### Work function and density of states near the Fermi level across single layers

This brief covers 13 single layers. For each, it gives work function and density of states near the Fermi level. The values come from PBE+D3(BJ) calculations run in VASP.

| crystal | work function (eV) | DOS within 0.2 eV of the Fermi level (states/eV per atom) |
|---|---|---|
| NbWMo2S8 | 5.8 | 0.32 |
| TiSnSe4 | 5.6 | 0.21 |
| Zr2HfTaS8 | 5.3 | 0.35 |
| Ta2PdSe6 | 5.1 | 0.15 |
| ZrHf2TaSe8 | 5.0 | 0.31 |
| ZrTi2SnTe8 | 4.9 | 0.43 |
| VAlTe4 | 4.9 | 0.60 |
| Zr4Te6SeS | 4.9 | 0.24 |
| Ti4Te6SeS | 4.9 | 0.46 |
| ZrMoTe2Se2 | 4.8 | 0.42 |
| AlPd4RuI2 | 4.7 | 0.86 |
| HgSiSeC | 4.0 | 0.43 |
| Ti5AlI2 | 3.8 | 1.02 |

The highest density of states near the Fermi level belongs to Ti5AlI2, at 1.02 states/eV per atom. The lowest belongs to Ta2PdSe6, at 0.15 states/eV per atom. The trend is negative. A larger work function usually comes with a lower density of states near the Fermi level. Not every pair fits. For NbWMo2S8, the work function is 5.8 eV, larger than the 5.1 eV of Ta2PdSe6. Its density of states near the Fermi level of 0.32 states/eV per atom is higher than the 0.15 states/eV per atom of Ta2PdSe6.